# Results for crystals of space group Pmm2: density and maximum zone-centre phonon frequency without LO shift

Runs with PET-OMAD-S in UPET give the density and maximum zone-centre phonon frequency without LO shift of 9 crystals of space group Pmm2 shown below. The calculations say nothing about whether all these crystals can be made, and some of them are known only on paper.

| crystal | density (g/cm³) | max. phonon at Γ, no LO shift (cm⁻¹) |
|---|---|---|
| CuIrMo2 | 13.3 | 243.72 |
| HfW3Si4 | 11.4 | 442.67 |
| TiWSiGe | 9.3 | 402.45 |
| ZrWPBr | 6.7 | 406.08 |
| ScNbGa2 | 6.5 | 269.74 |
| AlIn3SbN3 | 6.2 | 572.80 |
| In8SbAs6P | 5.5 | 296.38 |
| Ga8SbAs6P | 5.2 | 335.26 |
| Al8SbAs6P | 3.6 | 393.48 |

Of all entries, CuIrMo2 shows the lowest maximum zone-centre phonon frequency without LO shift, 243.72 cm⁻¹, and AlIn3SbN3 the highest maximum zone-centre phonon frequency without LO shift, 572.80 cm⁻¹. The table shows no consistent connection between maximum zone-centre phonon frequency without LO shift and density. Going down the group, each step reduces the maximum zone-centre phonon frequency without LO shift: Al8SbAs6P 393.48 cm⁻¹, Ga8SbAs6P 335.26 cm⁻¹, In8SbAs6P 296.38 cm⁻¹.